**Computed minimum direct gap, electron affinity and ionisation energy of films with (11-20) faces**

Calculated with revPBE in SIESTA 5.4.2, the minimum direct gap, electron affinity and ionisation energy of 12 films with (11-20) faces are collected in the table below. All calculations start from structures relaxed with PBE.

| crystal | crystal structure | film | minimum direct gap (eV) | electron affinity (eV) | ionisation energy (eV) |
|---|---|---|---|---|---|
| AlGaIn2Sb4(11-20) | R3m | 6.8 Å | 0.6 | 4.215 | 4.5 |
| Al2Ga3P5(11-20) | R3m | 5.8 Å | 0.6 | 4.770 | 5.3 |
| BaCd2BiSb(11-20) | P3m1 | 4.9 Å | 1.4 | 2.515 | 3.8 |
| Al3GaPN3(11-20) | P3m1 | 5.0 Å | 1.5 | 3.734 | 5.0 |
| Ga3Sb2As(11-20) | P3m1 | 4.3 Å | 1.6 | 3.517 | 4.8 |
| SiGe3(11-20) | P3m1 | 8.0 Å, H-capped | 1.8 | 3.062 | 4.7 |
| Al4SbAsP2(11-20) | R3m | 4.1 Å | 2.0 | 3.414 | 5.4 |
| Li2TaNbO6(11-20) | R-3 | 7.8 Å | 2.7 | 3.956 | 6.6 |
| LiTaO3(11-20) | R3c | 10.4 Å | 3.5 | 2.901 | 6.4 |
| LaLuO3(11-20) | P3m1 | 3.8 Å | 3.5 | 0.757 | 4.1 |
| LiAlO2(11-20) | R-3m | 5.7 Å | 3.6 | 2.226 | 5.9 |
| ScAlMgO4(11-20) | R3m | 6.5 Å | 3.9 | 1.696 | 5.6 |

Where the minimum direct gap is larger, the electron affinity tends to be smaller. Not every pair follows this. For Li2TaNbO6(11-20), the minimum direct gap is larger than for BaCd2BiSb(11-20) (2.7 eV against 1.4 eV), but the electron affinity is larger (3.956 eV against 2.515 eV). Averaged over the 5 crystals that contain oxygen, the minimum direct gap is 3.4 eV. For the rest it is 1.4 eV.